**Computed Poisson's ratio, longitudinal speed of sound, mean nearest-neighbour distance and Young's modulus for crystals of the CsCl type**

This table collects calculated Poisson's ratio, longitudinal speed of sound, mean nearest-neighbour distance and Young's modulus for 17 crystals of the CsCl type, obtained with PET-OMAD-S in UPET.

```
crystal  Poisson's ratio  longitudinal speed of sound (km/s)  mean nearest-neighbour distance (Å)  Young's modulus (GPa)
VMo               0.3903                                5.70                                 2.63                    142
PtSi              0.4595                                4.03                                 2.64                     46
LiAg              0.3628                                3.25                                 2.69                     40
TaV               0.4297                                4.02                                 2.71                     72
ScRu              0.3449                                5.19                                 2.74                    131
ScCu              0.3040                                5.15                                 2.78                    106
TiNb              0.4914                                4.13                                 2.79                      6
ZrRu              0.3158                                5.50                                 2.80                    203
YZn               0.2817                                4.12                                 3.05                     78
LaCu              0.3960                                3.33                                 3.10                     39
LaAu              0.4257                                2.88                                 3.23                     33
LaAg              0.4254                                2.96                                 3.26                     25
SrTl              0.3209                                2.37                                 3.49                     29
BaHg              0.2756                                2.36                                 3.55                     36
CsAu              0.2699                                1.86                                 3.60                     21
SrLi              0.2404                                3.22                                 3.62                     19
CsBr              0.2539                                2.43                                 3.67                     23
```

Crystals with a larger mean nearest-neighbour distance tend to have a lower longitudinal speed of sound. An exception appears when ZrRu is compared with PtSi. With a mean nearest-neighbour distance of 2.80 Å against 2.64 Å, ZrRu has the larger mean nearest-neighbour distance, while its longitudinal speed of sound (5.50 km/s) is higher than that of PtSi (4.03 km/s). The values of mean nearest-neighbour distance span from 3.67 Å for CsBr down to 2.63 Å for VMo. In the series LaCu 3.10 Å, LaAg 3.26 Å, LaAu 3.23 Å, the mean nearest-neighbour distance does not change in one direction down the group. VMo and PtSi have nearly the same mean nearest-neighbour distance (2.63 Å and 2.64 Å) but clearly different longitudinal speeds of sound (5.70 km/s and 4.03 km/s).